We calculated the band gap and volume per atom of 9 crystals that contain antimony with r2SCAN, using VASP 6.6.1, and collect the results in the table below. The mean atomic mass listed in the table is not a calculated quantity but follows directly from the chemical formula.

```
crystal     structure  mean atomic mass (u)  band gap (eV)  volume per atom (Å³)
Li6SbAs        P4/mmm                    30            1.3                 15.78
Ga3SbP2          Imm2                    65            1.0                 22.80
NdSb        rock salt                   133            0.2                 33.05
Ag3Sb            Pmmn                   111            0.0                 19.45
Ag3SbO4           R3c                    64            0.0                 15.41
BaCdSb2        I4/mmm                   123            0.0                 32.50
TaNbSbAs           Cm                   118            0.0                 19.30
Ga2BiSb          Pmm2                   118            0.0                 30.42
Ag2Au2SnSb       Pmm2                   142            0.0                 22.76
```

The volume per atom ranges from 15.41 Å³ for Ag3SbO4 to 33.05 Å³ for NdSb. In general, the mean atomic mass increases with the volume per atom, so that a larger volume per atom mostly goes along with a higher mean atomic mass. Comparing Ga3SbP2 and TaNbSbAs shows a deviation from this behaviour, since Ga3SbP2 combines a larger volume per atom (22.80 Å³ against 19.30 Å³) with a mean atomic mass that is lower (65 u against 118 u). Averaged over the 3 crystals that contain silver, the volume per atom is 19.21 Å³, against 25.64 Å³ for the others.